### Overview of change in volume per atom and distance to the site's neighbours in point defects in crystals that contain sulfur

This page collects the change in volume per atom and distance to the site's neighbours of 11 point defects in crystals that contain sulfur, as calculated with MACE-MPA-0 in MACE 0.3.16.

```
crystal     crystal structure                                          defect  change in volume (%)  mean distance to neighbours (Å)
HfTiS4                     Pc                      Cl-doped, cell of 24 atoms                 1.026                           2.6161
Zn8SeS7                  P3m1                                        4.17% Li                 0.675                           2.4092
Pb3SeS2                I4/mmm                      Bi-doped, cell of 30 atoms                 1.252                           3.1475
CuIrGeS4                 Imma                      Si-doped, cell of 28 atoms                -1.261                           2.3649
Zn2Cd2SeS3               P3m1                      Br-doped, cell of 32 atoms                 2.024                           2.8093
Cr2CdS4                spinel                                          25% Co                -2.940                           2.3335
Cu2ZnSnS4               I-42m                      Fe-doped, cell of 32 atoms                -2.214                           2.2733
SiS2                    I-42d                      In-doped, cell of 48 atoms                 2.870                           2.4750
Hf2S                 P6_3/mmc                       C-doped, cell of 24 atoms                -2.102                           2.4473
PbS                 rock salt                                          25% Au                 0.866                           2.9262
GeS                       R3m  25% Sb, −3% biaxial strain in the (0001) plane                10.127                           2.7756
```

On the whole, crystals with a larger change in volume per atom also have a larger distance to the site's neighbours, though the trend is not strict. One exception is In-doped SiS2 against PbS with 25% Au: In-doped SiS2 has the larger change in volume per atom (2.870 % against 0.866 %), yet its distance to the site's neighbours is smaller, at 2.4750 Å compared with 2.9262 Å. The distance to the site's neighbours is largest for Bi-doped Pb3SeS2 and smallest for Fe-doped Cu2ZnSnS4, at 3.1475 Å and 2.2733 Å respectively. The 3 crystals that contain selenium have a mean distance to the site's neighbours of 2.7887 Å, compared with 2.5265 Å for the rest.